The table lists the formation energy and lattice parameter a of 7 crystals of space group Pm-3m that contain tellurium, which we calculate with MACE-MPA-0 in MACE 0.3.16. The mean atomic mass does not come from the calculations: it follows from the formula.

| crystal | formation energy (eV/atom) | mean atomic mass (u) | a (Å) |
|---|---|---|---|
| Ba4Te3Se | -1.848 | 126.4 | 6.9891 |
| Sr4Te3Se | -1.821 | 101.5 | 6.6253 |
| Sr4Te3S | -1.799 | 95.7 | 6.5804 |
| Sn3PbTe4 | -0.338 | 134.2 | 6.4439 |
| Hg3PbTe4 | -0.117 | 164.9 | 6.3096 |
| Ca4Te3Se | -1.744 | 77.8 | 6.3020 |
| Li3TlTe3 | -0.551 | 86.9 | 6.0652 |

The formation energy tends to fall as the lattice parameter a rises: where the lattice parameter a is larger, the formation energy is mostly lower. The tendency does not hold for Sn3PbTe4 and Ca4Te3Se. Although Sn3PbTe4 has the larger lattice parameter a of the two, 6.4439 Å against 6.3020 Å, its formation energy of -0.338 eV/atom is higher than the -1.744 eV/atom of Ca4Te3Se. Among the crystals that contain selenium, 3 in all, the mean formation energy is -1.804 eV/atom. For the rest it is -0.701 eV/atom. With one element moving down its group, the formation energy falls each time, as the series Ca4Te3Se -1.744 eV/atom, Sr4Te3Se -1.821 eV/atom, Ba4Te3Se -1.848 eV/atom shows.